# Table of degree of spin polarisation near the Fermi level, Fermi velocity and maximum atomic spin moment for crystals of three elements

The table lists the degree of spin polarisation near the Fermi level, Fermi velocity and maximum atomic spin moment of 8 crystals of three elements, calculated with optB86b-vdW in VASP 6.6.1. Geometries were relaxed with PBEsol in a preceding step. Mean atomic mass comes from the formula, not from the calculations.

```
crystal,structure,degree of spin polarisation (%),mean atomic mass (u),mean Fermi velocity (×10⁵ m/s),max. spin moment of an atom (μB)
CrAlCo2,Heusler,100,49.21,1.244,1.496
VNiSi,half-Heusler,78,45.91,1.425,0.744
MnAl2Fe,P4/mmm,57,41.19,2.692,2.149
TiCrN2,P4/mmm,4,31.97,5.028,2.286
CoMoSi,half-Heusler,35,60.99,1.853,0.357
NaNiO2,R-3m,100,28.42,1.352,0.730
Co2RhIr,Cm,4,103.25,3.099,1.073
FeCoB2,Amm2,28,34.10,1.968,0.810
```

The Fermi velocity is highest for TiCrN2 (5.028 ×10⁵ m/s) and lowest for CrAlCo2 (1.244 ×10⁵ m/s). As a rule, a higher Fermi velocity goes with a lower degree of spin polarisation near the Fermi level in this table. One exception: MnAl2Fe has a higher Fermi velocity than CoMoSi (2.692 ×10⁵ m/s against 1.853 ×10⁵ m/s), while its degree of spin polarisation near the Fermi level is higher (57 % against 35 %).